## Crystals that contain thallium, minimum direct gap, mean nearest-neighbour distance and density

Here are calculated minimum direct gap, mean nearest-neighbour distance and density for 13 crystals that contain thallium. The calculations were done with optB88-vdW in CP2K. Mean atomic masses are not from the calculations but from the formulas.

```json
[
  {"crystal": "CsNaYTlCl6 (F-43m)", "mean atomic mass (u)": 66, "minimum direct gap (eV)": 4.3, "mean nearest-neighbour distance (Å)": 2.8527, "density (g/cm³)": 3.66},
  {"crystal": "InTlS2 (I4/mcm)", "mean atomic mass (u)": 96, "minimum direct gap (eV)": 0.9, "mean nearest-neighbour distance (Å)": 2.7512, "density (g/cm³)": 6.00},
  {"crystal": "LaTlS2 (R-3m)", "mean atomic mass (u)": 102, "minimum direct gap (eV)": 2.5, "mean nearest-neighbour distance (Å)": 3.0090, "density (g/cm³)": 5.72},
  {"crystal": "LuTlS2 (R-3m)", "mean atomic mass (u)": 111, "minimum direct gap (eV)": 2.5, "mean nearest-neighbour distance (Å)": 2.8337, "density (g/cm³)": 7.29},
  {"crystal": "YTlSe2 (R-3m)", "mean atomic mass (u)": 113, "minimum direct gap (eV)": 2.0, "mean nearest-neighbour distance (Å)": 2.9982, "density (g/cm³)": 6.39},
  {"crystal": "Tl3AsSeS2 (Cm)", "mean atomic mass (u)": 119, "minimum direct gap (eV)": 0.8, "mean nearest-neighbour distance (Å)": 2.6622, "density (g/cm³)": 6.86},
  {"crystal": "InTlSe2 (I4/mcm)", "mean atomic mass (u)": 119, "minimum direct gap (eV)": 0.7, "mean nearest-neighbour distance (Å)": 2.8766, "density (g/cm³)": 6.76},
  {"crystal": "LaTlSe2 (R-3m)", "mean atomic mass (u)": 125, "minimum direct gap (eV)": 2.1, "mean nearest-neighbour distance (Å)": 3.1242, "density (g/cm³)": 6.37},
  {"crystal": "LuTlSe2 (R-3m)", "mean atomic mass (u)": 134, "minimum direct gap (eV)": 1.8, "mean nearest-neighbour distance (Å)": 2.9585, "density (g/cm³)": 7.86},
  {"crystal": "TlBr (rock salt)", "mean atomic mass (u)": 142, "minimum direct gap (eV)": 2.2, "mean nearest-neighbour distance (Å)": 3.3636, "density (g/cm³)": 6.20},
  {"crystal": "InTlTe2 (I4/mcm)", "mean atomic mass (u)": 144, "minimum direct gap (eV)": 0.7, "mean nearest-neighbour distance (Å)": 3.0826, "density (g/cm³)": 6.89},
  {"crystal": "Tl2SnPbI6 (P4/m)", "mean atomic mass (u)": 150, "minimum direct gap (eV)": 1.2, "mean nearest-neighbour distance (Å)": 3.2930, "density (g/cm³)": 5.33},
  {"crystal": "LaTlTe2 (R-3m)", "mean atomic mass (u)": 150, "minimum direct gap (eV)": 1.6, "mean nearest-neighbour distance (Å)": 3.3230, "density (g/cm³)": 6.43}
]
```

I see a general tendency for a higher mean atomic mass to go with a larger mean nearest-neighbour distance. Tl3AsSeS2 does not fit the trend. Compared with LaTlS2, its mean atomic mass is higher (119 u against 102 u), while its mean nearest-neighbour distance is smaller (2.6622 Å against 3.0090 Å). The largest mean nearest-neighbour distance in the table belongs to TlBr (3.3636 Å), the smallest to Tl3AsSeS2 (2.6622 Å). Not every crystal here is known to be makeable. Calculations like these don't answer that question, and some of the crystals exist only on paper.